## Crystals that contain aluminium: calculated density of states near the Fermi level, density and volume per atom

We begin with a table of 8 crystals that contain aluminium. It shows the density of states near the Fermi level, density and volume per atom of each crystal, calculated in VASP 6.6.1 with MS-PBEl.

| crystal | structure | DOS within 0.2 eV of the Fermi level (states/eV per atom) | density (g/cm³) | volume per atom (Å³) |
|---|---|---|---|---|
| Ti2AlC | P6_3/mmc | 0.340 | 3.99 | 14.006 |
| TiTaAl6 | P4/mmm | 0.274 | 5.11 | 15.881 |
| TaAl6Cu | P4/mmm | 0.531 | 5.45 | 15.475 |
| AlNi | CsCl type | 0.414 | 6.00 | 11.861 |
| AlCu4 | I4/m | 0.288 | 7.83 | 11.928 |
| Hf2AlSi2 | Immm | 0.393 | 8.79 | 16.625 |
| AlPd4 | I4/m | 0.645 | 10.37 | 14.498 |
| AlPt4 | I4/m | 1.067 | 18.22 | 14.714 |

Broadly speaking, the density of states near the Fermi level increases with the density in this set, so that a higher density generally means a higher density of states near the Fermi level. The tendency does not hold for every pair. Compare AlCu4 and TaAl6Cu: AlCu4 has the higher density (7.83 g/cm³ against 5.45 g/cm³), while its density of states near the Fermi level is lower (0.288 states/eV per atom against 0.531 states/eV per atom).